Below you'll find Fermi velocity, degree of spin polarisation near the Fermi level and maximum atomic spin moment for 8 crystals of four elements. These are calculated values. I used GPAW with LDA. All crystal structures come from an earlier relaxation with PBE. The mean atomic mass only depends on the formula. It isn't one of the calculated values.

| crystal | structure | mean Fermi velocity (×10⁵ m/s) | mean atomic mass (u) | degree of spin polarisation (%) | max. spin moment of an atom (μB) |
|---|---|---|---|---|---|
| MnZnAlCu | P4mm | 4.3 | 53 | 23.68 | 2.3 |
| AlInCoCu | P4mm | 4.3 | 66 | 5.14 | 0.3 |
| MnAlInCu | P4mm | 4.0 | 65 | 1.91 | 2.5 |
| CrAlInCu | P4mm | 3.6 | 64 | 14.23 | 2.1 |
| ZnCoNiSn | P4mm | 3.6 | 75 | 0.42 | 0.5 |
| TiAlCoIr | P4mm | 2.3 | 82 | 0.01 | 0.1 |
| MnCoNiPt | Pmmm | 2.3 | 92 | 13.31 | 2.9 |
| TiCoCuRu | P4mm | 2.1 | 68 | 48.41 | 0.9 |

Group the crystals by whether they contain indium. The 3 that do have a mean Fermi velocity of 4.0 ×10⁵ m/s. The others come to 2.9 ×10⁵ m/s. Mean atomic mass and Fermi velocity tend to go opposite ways. Where the mean atomic mass is higher, the Fermi velocity is usually lower. AlInCoCu and CrAlInCu go against this. AlInCoCu has the higher mean atomic mass of the two (66 u against 64 u), but its Fermi velocity is higher: 4.3 ×10⁵ m/s against 3.6 ×10⁵ m/s.